Project table of films that contain arsenic with ionisation energy, minimum direct gap and electron affinity

This table holds the ionisation energy, minimum direct gap and electron affinity for 9 films that contain arsenic. None of it is measured: the numbers were computed with BLYP, using SIESTA. The crystal structures were relaxed beforehand with PBE, not with the method used for these values.

\begin{tabular}{lrrrrr}
\hline
crystal & crystal structure & film & ionisation energy (eV) & minimum direct gap (eV) & electron affinity (eV) \\
\hline
LaAsO3(001) & P2\_1/m & 6.1 Å & 4.69 & 3.22 & 1.529 \\
Al2Ga3AsP4(11-20) & R3m & 7.9 Å & 5.03 & 1.70 & 3.621 \\
In2AsP(110) & – & 8 Å, As at the surface & 4.62 & 1.09 & 3.531 \\
Ga5Sb2As2P(100) & Imm2 & 8.3 Å & 4.45 & 1.08 & 3.479 \\
Ga2InAsP2(100) & Imm2 & 6.1 Å & 4.77 & 1.04 & 4.165 \\
B4AsPN2(11-20) & R3m & 5.9 Å & 4.70 & 0.96 & 3.732 \\
As2Te3(100) & C2/m & 7.0 Å & 4.44 & 0.83 & 3.790 \\
Ga2InSb2As(11-20) & P3m1 & 6.6 Å & 4.40 & 0.70 & 3.938 \\
Ga3SbAs2(100) & I-4m2 & 8.4 Å & 4.34 & 0.65 & 3.696 \\
\hline
\end{tabular}

Where the ionisation energy is higher, the minimum direct gap is usually larger too. For Ga2InAsP2(100) and LaAsO3(001) the rule breaks down. The ionisation energy is 4.77 eV for Ga2InAsP2(100) and 4.69 eV for LaAsO3(001), while the minimum direct gap is 1.04 eV for Ga2InAsP2(100) and 3.22 eV for LaAsO3(001), so the minimum direct gap of Ga2InAsP2(100) is smaller.

A further exception comes from comparing B4AsPN2(11-20) with In2AsP(110). For ionisation energy, B4AsPN2(11-20) reaches 4.70 eV and In2AsP(110) reaches 4.62 eV, so the ionisation energy of B4AsPN2(11-20) is higher. Even so, the minimum direct gap of B4AsPN2(11-20) (0.96 eV) is smaller than that of In2AsP(110) (1.09 eV). No crystal in the table has a minimum direct gap above that of LaAsO3(001) (3.22 eV) or below that of Ga3SbAs2(100) (0.65 eV).